Computed density of states near the Fermi level and distance to the site's neighbours for point defects in crystals that contain phosphorus

The table below lists the density of states near the Fermi level and distance to the site's neighbours of 9 point defects in crystals that contain phosphorus, all calculated with LDA in the unnamed plane-wave code.

```
crystal,crystal structure,defect,DOS within 0.4 eV of the Fermi level (states/eV per atom),mean distance to neighbours (Å)
Ga3BSbP3,Pmm2,"Si-doped, cell of 32 atoms",0.08,2.24
Al2Ga4PN5,P3m1,"Sn-doped, cell of 48 atoms",0.09,2.10
B7P2N5,R3m,3.57% Si,0.10,1.77
Ga5AsP2N2,R3m,"O-doped, cell of 30 atoms",0.11,2.29
Nb4AsP3,Cm,"Sn-doped, +1% biaxial strain in the (001) plane, cell of 24 atoms",0.34,2.66
BaPtP,P2_13,"As-doped, cell of 48 atoms",0.40,2.46
Nb4P3C,P3m1,5.56% S,0.45,2.57
Mg4P2Se,P4/mmm,"Sb-doped, cell of 28 atoms",0.49,2.74
CaMn2AsP,P3m1,"Sr-doped, cell of 30 atoms",0.76,2.95
```

On the whole, the distance to the site's neighbours rises with the density of states near the Fermi level. B7P2N5 with 3.57% Si and Si-doped Ga3BSbP3 run against this pattern. B7P2N5 with 3.57% Si has the higher density of states near the Fermi level (0.10 states/eV per atom vs. 0.08 states/eV per atom), and still its distance to the site's neighbours, 1.77 Å, is smaller than the 2.24 Å found for Si-doped Ga3BSbP3.

The density of states near the Fermi level is highest for Sr-doped CaMn2AsP (0.76 states/eV per atom) and lowest for Si-doped Ga3BSbP3 (0.08 states/eV per atom). Splitting the table, we find a mean density of states near the Fermi level of 0.09 states/eV per atom for the 3 crystals that contain gallium and of 0.42 states/eV per atom for all others.